Table of density and lattice parameter a for crystals of space group P-3m1 that contain sulfur

For 18 crystals of space group P-3m1 that contain sulfur, the table gives the density and lattice parameter a as calculated in CP2K 2026.2 at the LDA level. The mean atomic mass was obtained from the formula and is not an output of the runs.

\begin{tabular}{lrrr}
\hline
crystal & density (g/cm³) & a (Å) & mean atomic mass (u) \\
\hline
ZnPb2Te2S & 8.14 & 4.186 & 127.84 \\
Cd3Se2S & 6.92 & 3.904 & 87.87 \\
MoTeS & 6.85 & 3.318 & 85.20 \\
Zr4SeC2S & 6.85 & 3.388 & 62.49 \\
Mo2Se3S & 6.72 & 3.228 & 76.81 \\
MoSeS & 6.27 & 3.195 & 68.99 \\
Mo2TeS3 & 6.13 & 3.221 & 69.28 \\
La2SO2 & 5.97 & 4.007 & 68.38 \\
Sn2Se3S & 5.88 & 3.766 & 84.40 \\
GeSn3Se6S2 & 5.81 & 3.710 & 80.56 \\
In2S3 & 4.98 & 3.764 & 65.16 \\
GaInS2 & 4.52 & 3.671 & 62.17 \\
VSnS4 & 4.40 & 3.443 & 49.65 \\
Ga2S3 & 4.29 & 3.497 & 47.13 \\
TiSnS4 & 4.18 & 3.493 & 49.14 \\
Mg3Se2S & 3.80 & 3.785 & 43.82 \\
TiS2 & 3.59 & 3.315 & 37.33 \\
Al2S3 & 2.80 & 3.437 & 30.03 \\
\hline
\end{tabular}

The lattice parameter a ranges from 3.195 Å for MoSeS to 4.186 Å for ZnPb2Te2S. Sorting the rows by mean atomic mass leaves the lattice parameter a without any recognisable pattern.